The table below lists the calculated band gap, density, formation energy and mean nearest-neighbour distance of 11 crystals that contain beryllium, obtained with PBE in VASP.

| crystal | band gap (eV) | density (g/cm³) | formation energy (eV/atom) | mean nearest-neighbour distance (Å) |
|---|---|---|---|---|
| Mg2BeAsP (P3m1) | 1.07 | 3.017 | −0.435 | 2.50 |
| ZrBe5 (R32) | 0.00 | 3.227 | 0.346 | 2.33 |
| Be2SeS (P-4m2) | 2.51 | 3.369 | −0.912 | 2.16 |
| BeBr2 (P3_121) | 5.01 | 3.492 | −1.042 | 2.20 |
| ZnBe2Al2Ni (Pm) | 0.00 | 4.080 | 0.005 | 2.28 |
| Be4CdSe4S (Imm2) | 2.73 | 4.383 | −0.752 | 2.23 |
| BeCd3SeS3 (P3m1) | 0.99 | 4.511 | −0.578 | 2.44 |
| BeNiO2 (P3m1) | 0.00 | 4.732 | −1.591 | 1.72 |
| ZnBeO2 (I-42d) | 2.65 | 4.748 | −2.052 | 1.76 |
| ZnBe4Pd (F-43m) | 0.00 | 5.831 | −0.301 | 2.31 |
| La2BeSnO6 (R-3) | 3.73 | 6.902 | −2.626 | 2.03 |

The formation energy and the mean nearest-neighbour distance tend to rise together, with a higher formation energy generally accompanied by a larger mean nearest-neighbour distance. Still, there are departures from the trend, such as ZnBe2Al2Ni and BeCd3SeS3. Here ZnBe2Al2Ni has the higher formation energy, at 0.005 eV/atom against −0.578 eV/atom, while its mean nearest-neighbour distance is smaller, at 2.28 Å against 2.44 Å.

The tendency fails for ZrBe5 and Mg2BeAsP too. Here ZrBe5 is the one with the higher formation energy, 0.346 eV/atom as opposed to −0.435 eV/atom, while its mean nearest-neighbour distance is smaller than that of Mg2BeAsP (2.33 Å and 2.50 Å). At one end of the range sits ZrBe5, with a formation energy of 0.346 eV/atom. At the other end is La2BeSnO6, with −2.626 eV/atom. On average, the formation energy comes to −2.090 eV/atom for the 3 crystals that contain oxygen and to −0.459 eV/atom for the others.